Calculated density of states near the Fermi level and net spin moment per atom of films that contain iron

This table records the density of states near the Fermi level and net spin moment per atom calculated for 8 films that contain iron. Quantum ESPRESSO was used with LDA throughout. The crystal structures had been relaxed with PBE before these calculations.

| crystal | crystal structure | film | DOS within 0.2 eV of the Fermi level (states/eV per atom) | net moment per atom (μB) |
|---|---|---|---|---|
| Fe5Ru2(001) | – | 10 Å, Ru at the surface | 1.096 | 1.79 |
| MnFeNi4Si2(110) | – | 8 Å, Fe at the surface | 0.908 | 0.94 |
| FeNi2(110) | I4/mmm | 8.9 Å | 1.025 | 1.35 |
| FeCo2(0001) | CdI2 type | 6.2 Å | 1.182 | 2.02 |
| Fe2CoAu(110) | Pmmm | 4.3 Å | 1.163 | 1.90 |
| FeNi3(111) | Cu3Au type | 10.2 Å | 0.903 | 1.22 |
| AlFe(110) | CsCl type | 10.2 Å | 1.054 | 0.60 |
| FeTc(0001) | – | 9 Å, Fe at the surface | 1.934 | 1.42 |

Where the density of states near the Fermi level was higher, the net spin moment per atom was usually larger too. One counterexample was AlFe(110), whose density of states near the Fermi level of 1.054 states/eV per atom was higher than that of FeNi3(111), at 0.903 states/eV per atom. Its net spin moment per atom, 0.60 μB, was nevertheless smaller than the 1.22 μB found for FeNi3(111). Another exception concerned FeTc(0001) and Fe2CoAu(110). Although FeTc(0001) had the higher density of states near the Fermi level, at 1.934 states/eV per atom against 1.163 states/eV per atom, its net spin moment per atom was smaller, at 1.42 μB against 1.90 μB for Fe2CoAu(110). The calculated density of states near the Fermi level was highest for FeTc(0001) (1.934 states/eV per atom) and lowest for FeNi3(111) (0.903 states/eV per atom). Splitting the table into the 3 crystals that contain nickel and the rest gave mean densities of states near the Fermi level of 0.945 states/eV per atom and 1.286 states/eV per atom.